The table lists the band gap, effective electron mass and effective hole mass of 10 crystals of three elements, calculated with r2SCAN+rVV10 in the unnamed plane-wave code. Before these calculations, all structures had been relaxed with PBEsol.

```
crystal,structure,band gap (eV),electron mass (mₑ),hole mass (mₑ)
Mn2Sb2O7,Fd-3m,0.614,2.42,4.15
MnZn2S3,I-4m2,2.651,0.50,0.90
Mg6SnO7,R-3m,0.446,0.65,1.11
La2Mn2O7,Fd-3m,1.388,1.02,2.21
Y2Mn2O7,Fd-3m,1.855,1.02,1.81
Mg4ZnO5,C2/m,4.271,0.35,1.24
Lu2Mn2O7,Fd-3m,1.903,0.99,1.64
GaBiO3,R32,1.785,0.48,1.15
Nb2Mn2O7,C2/m,1.467,1.60,1.61
Si3Ge6Sn,Cm,0.365,0.19,0.11
```

The effective hole mass ranges from 0.11 mₑ for Si3Ge6Sn to 4.15 mₑ for Mn2Sb2O7. Crystals with a larger effective hole mass mostly have a larger effective electron mass as well.

Mg4ZnO5 does not follow this tendency: its effective hole mass is larger than that of MnZn2S3 (1.24 mₑ compared with 0.90 mₑ), yet its effective electron mass is smaller (0.35 mₑ compared with 0.50 mₑ). A mean effective hole mass of 2.05 mₑ is found for the 6 crystals that contain manganese, against 0.90 mₑ for the remaining ones.